**Density and mean nearest-neighbour distance in a set of crystals of space group R-3m that contain selenium**

Calculations with r2SCAN+D3(BJ) in the unnamed code provide the density and mean nearest-neighbour distance of 14 crystals of space group R-3m that contain selenium, which are given in the table below.

```
crystal    density (g/cm³)  mean nearest-neighbour distance (Å)
Sb2TeSe2               6.1                                2.873
MgGa2Se4               4.8                                2.405
Bi4Te3Se3              7.6                                2.995
LuYSe2F2               6.3                                2.555
ZrSe2                  5.4                                2.689
Ga2TeSe2               6.0                                2.586
TiSe2                  5.1                                2.546
MgAl2Se4               3.9                                2.388
Sb2Se2S                5.5                                2.800
AgAsSe2                6.7                                2.736
HfSe2                  7.2                                2.668
Bi2Se3                 7.5                                2.893
MgSc2Se4               3.7                                2.539
Bi2Te2Se               7.6                                3.051
```

A tendency can be seen in the table: a higher density mostly comes with a larger mean nearest-neighbour distance. LuYSe2F2 and ZrSe2 form an exception: with density values of 6.3 g/cm³ and 5.4 g/cm³, the mean nearest-neighbour distance of LuYSe2F2 (2.555 Å) is smaller than that of ZrSe2 (2.689 Å). A further exception is found when HfSe2 is compared with Sb2TeSe2: HfSe2 has the higher density (7.2 g/cm³ against 6.1 g/cm³), yet its mean nearest-neighbour distance is smaller than that of Sb2TeSe2 (2.668 Å against 2.873 Å).